The table below summarises the work function, density of states near the Fermi level, mean nearest-neighbour distance and surface energy of 18 films that contain tin. All values were obtained from PBEsol calculations performed in the unnamed code.

```
crystal          crystal structure    film  work function (eV)  DOS within 0.2 eV of the Fermi level (states/eV per atom)  mean nearest-neighbour distance (Å)  surface energy (J/m²)
Ni3Sn(100)                    Pmmn   4.2 Å               4.754                                                      1.477                                2.484                    1.6
MnCoSn(11-20)             P6_3/mmc   4.3 Å               4.641                                                      0.871                                2.506                    1.3
Cu2AgSn(100)                Pmn2_1   6.7 Å               4.640                                                      0.383                                2.669                    1.0
Fe3Sn(0001)               P6_3/mmc   4.3 Å               4.600                                                      1.116                                2.453                    1.6
CoCuSn2(11-20)               P-3m1   8.0 Å               4.500                                                      0.780                                2.514                    1.3
IrSn2(111)                fluorite  11.0 Å               4.474                                                      0.645                                2.732                    0.9
NiSn(110)                     Pnma   9.6 Å               4.452                                                      0.512                                2.506                    1.5
Ti3Sn(10-10)              P6_3/mmc   5.1 Å               4.427                                                      1.902                                2.745                    1.7
CoSn2(101)                  I4/mcm  10.2 Å               4.385                                                      0.745                                2.599                    0.9
CuSn(10-10)              NiAs type  14.3 Å               4.362                                                      0.460                                2.561                    1.0
RuSn2(100)                  I4/mcm   9.5 Å               4.344                                                      0.767                                2.668                    1.3
PtSn4(001)                    Ccce  12.8 Å               4.298                                                      0.467                                2.696                    0.8
CuAu5Sn6(10-10)              P-3m1   7.5 Å               4.288                                                      0.563                                2.710                    0.8
NiPdSn4(101)                P4/mmm  11.0 Å               4.269                                                      0.503                                2.674                    0.7
CuAuSn8(100)                  C222  12.9 Å               4.255                                                      0.476                                2.700                    0.7
Ti2ZnSn(110)                  Pmmm   7.1 Å               4.233                                                      1.268                                2.756                    1.4
In3Sn(010)                      Cm   5.5 Å               4.191                                                      0.711                                2.876                    0.4
La2Ni2Sn(100)               P4/mbm  11.2 Å               2.546                                                      0.646                                2.670                    1.2
```

On the whole, the data show an inverse tendency, with a smaller work function mostly found alongside a larger mean nearest-neighbour distance. Comparing Ti3Sn(10-10) with La2Ni2Sn(100) illustrates a departure from the trend. With a mean nearest-neighbour distance of 2.745 Å against 2.670 Å, Ti3Sn(10-10) might be expected to follow the pattern, yet its work function of 4.427 eV is larger than the 2.546 eV found for La2Ni2Sn(100).